Calculated volume per atom and density of crystals of space group P2_13 that contain selenium

In this table you will find 9 crystals of space group P2_13 that contain selenium. I computed their volume per atom and density with PBEsol, running the unnamed code. Unlike the other values, the mean atomic mass follows from the chemical formula and not from the calculations.

| crystal | volume per atom (Å³) | density (g/cm³) | mean atomic mass (u) |
|---|---|---|---|
| PdTeSe | 21.42 | 8.1 | 104 |
| RuTeSe | 19.41 | 8.8 | 103 |
| PbSeO | 19.31 | 8.7 | 101 |
| PdAsSe | 18.71 | 7.7 | 87 |
| NiSbSe | 18.25 | 7.9 | 86 |
| SnSeO | 17.12 | 6.9 | 71 |
| MoSeO | 14.34 | 7.4 | 64 |
| ZrSeO | 16.22 | 6.4 | 62 |
| GeSeO | 14.65 | 6.3 | 56 |

Of the crystals in the table, PdTeSe has the largest volume per atom (21.42 Å³) and MoSeO the smallest (14.34 Å³). If I compare two crystals from the table, the one with the larger volume per atom more often than not has the higher mean atomic mass.

Compare ZrSeO and MoSeO. The volume per atom is 16.22 Å³ for ZrSeO and 14.34 Å³ for MoSeO, the mean atomic mass 62 u and 64 u. Here the crystal with the larger volume per atom has the lower mean atomic mass, contrary to the trend. The mean volume per atom is 16.33 Å³ for the 5 crystals that contain oxygen and 19.45 Å³ for all others. Going down the group in the series GeSeO 14.65 Å³, SnSeO 17.12 Å³, PbSeO 19.31 Å³, the volume per atom rises at every step.